The table lists volume per atom, formation energy and density for 13 crystals that contain gallium, all computed with PBE in VASP.

```
crystal,volume per atom (Å³),formation energy (eV/atom),density (g/cm³)
Sc3Al2Ga2InO12 (R3),10.674,-2.68,4.9
GaHF2 (P4/mmm),12.783,-1.62,3.5
Y2Sc3Ga2N7 (Imm2),12.063,-1.22,5.4
Al6GaBP8 (P-42m),19.562,-0.50,2.6
AlGa3P4 (Amm2),20.856,-0.47,3.6
Zr4GaIn (P-6m2),21.372,-0.33,7.1
Ga2InN3 (Cm),13.146,-0.22,6.2
Ga4In2Sb3As3 (P3m1),28.875,-0.19,5.3
AlGa4Sb5 (R3m),30.061,-0.16,5.1
Ga2InBP4 (P3m1),19.799,-0.10,4.1
GaIn3N4 (Cm),14.956,-0.01,6.5
Ga6As (R-3m),24.206,0.01,4.8
GaPb4 (I4/mmm),29.564,0.02,10.1
```

Crystals with a higher formation energy mostly have a larger volume per atom too. An exception: GaIn3N4 has a higher formation energy than Zr4GaIn (-0.01 eV/atom, -0.33 eV/atom), and still its volume per atom is smaller (14.956 Å³, 21.372 Å³). The volume per atom averages 13.388 Å³ over the 3 crystals that contain nitrogen and 21.775 Å³ over the rest.